Calculated minimum optical phonon frequency, density and maximum zone-centre phonon frequency without LO shift: crystals of space group R3m that contain sulfur

The table below collects the minimum optical phonon frequency, density and maximum zone-centre phonon frequency without LO shift for 9 crystals of space group R3m that contain sulfur, computed with PET-OMAD-S in UPET 0.3.1. Keep in mind that the mean atomic mass is not an output of the calculations, because the formula fixes it.

| crystal | mean atomic mass (u) | min. optical phonon at Γ (cm⁻¹) | density (g/cm³) | max. phonon at Γ, no LO shift (cm⁻¹) |
|---|---|---|---|---|
| Mg4TeSeS2 | 46 | 30.83 | 2.95 | 364.94 |
| ZnAl4As4S | 51 | 47.86 | 3.77 | 438.65 |
| CuGePS | 50 | 65.74 | 4.48 | 396.94 |
| MgHgS2 | 72 | 42.55 | 5.03 | 326.96 |
| ZnGa4As4S | 68 | 40.78 | 5.08 | 335.07 |
| ZnIn4As4S | 86 | 30.15 | 5.34 | 297.99 |
| NiS | 45 | 160.16 | 5.71 | 385.14 |
| Mg2Cd6Se5S3 | 76 | 29.67 | 6.05 | 290.75 |
| CdSnSeS | 86 | 74.34 | 6.19 | 195.63 |

There's a trend here: go to a higher maximum zone-centre phonon frequency without LO shift and the mean atomic mass tends to be lower. Take ZnAl4As4S and Mg4TeSeS2, though. The maximum zone-centre phonon frequency without LO shift of ZnAl4As4S is higher, 438.65 cm⁻¹ to 364.94 cm⁻¹, but its mean atomic mass, at 51 u, is higher than the 46 u of Mg4TeSeS2. The 3 crystals that contain selenium have a mean maximum zone-centre phonon frequency without LO shift of 283.77 cm⁻¹, and the rest a mean of 363.46 cm⁻¹. Look at this series, where one element moves down its group and nothing else changes: ZnAl4As4S 438.65 cm⁻¹, ZnGa4As4S 335.07 cm⁻¹, ZnIn4As4S 297.99 cm⁻¹. The maximum zone-centre phonon frequency without LO shift goes down every time. Nothing in the table has a maximum zone-centre phonon frequency without LO shift above that of ZnAl4As4S, 438.65 cm⁻¹, or below that of CdSnSeS, 195.63 cm⁻¹.